Elastic constant C11, transverse speed of sound and lattice parameter a across crystals with the zinc-blende structure

The table below lists the elastic constant C11, transverse speed of sound and lattice parameter a of 11 crystals with the zinc-blende structure, all calculated with RPBE in SIESTA 5.4.2.

| crystal | C11 (GPa) | transverse speed of sound (km/s) | a (Å) |
|---|---|---|---|
| HgTe | 49 | 1.34 | 6.649 |
| CdTe | 37 | 1.45 | 6.755 |
| WC | 324 | 1.52 | 4.722 |
| CdS | 59 | 1.97 | 6.029 |
| MgTe | 45 | 1.98 | 6.596 |
| ZnTe | 63 | 2.07 | 6.252 |
| ZrC | 179 | 2.78 | 5.118 |
| GaAs | 99 | 2.91 | 5.860 |
| TiC | 191 | 3.33 | 4.760 |
| SnC | 180 | 3.56 | 5.155 |
| SiC | 388 | 7.81 | 4.408 |

Of all the crystals in the table, SiC has the highest transverse speed of sound at 7.81 km/s, while HgTe has the lowest at 1.34 km/s. The elastic constant C11 and the transverse speed of sound broadly move together here, with a higher elastic constant C11 typically paired with a higher transverse speed of sound. The tendency does not hold for WC and GaAs. Although the elastic constant C11 of WC is higher (324 GPa against 99 GPa), its transverse speed of sound is lower than that of GaAs (1.52 km/s against 2.91 km/s).